## A table of Young's modulus, minimum optical phonon frequency and maximum zone-centre phonon frequency without LO shift for crystals of three elements

Each row of the table is one of 7 crystals of three elements, and the columns give the Young's modulus, minimum optical phonon frequency and maximum zone-centre phonon frequency without LO shift. These numbers were not measured but calculated, with PET-OMAD-S in UPET.

```
crystal,Young's modulus (GPa),min. optical phonon at Γ (cm⁻¹),"max. phonon at Γ, no LO shift (cm⁻¹)"
Cd7SeS6 (R3m),44.22,20.41,290
MgPb2S3 (Pmn2_1),55.31,23.35,351
WPbS4 (I4_1/a),33.52,32.35,462
Pt2RhTe6 (C2/m),63.26,49.95,208
Ta2WMo2 (Fmmm),196.58,65.39,224
Zr4AlGe (P-6m2),141.61,100.51,306
CaMoO4 (I4_1/a),92.19,104.26,862
```

As a rule, crystals with a higher Young's modulus also have a higher minimum optical phonon frequency, though the rule does not hold in every case. Ta2WMo2 does not follow this pattern. Its Young's modulus of 196.58 GPa is higher than the 92.19 GPa of CaMoO4, yet its minimum optical phonon frequency, 65.39 cm⁻¹, is lower than that of CaMoO4 (104.26 cm⁻¹). The crystal with the highest Young's modulus is Ta2WMo2 (196.58 GPa), and the one with the lowest Young's modulus is WPbS4 (33.52 GPa). The 3 crystals that contain sulfur have a mean Young's modulus of 44.35 GPa, while the rest have a mean of 123.41 GPa.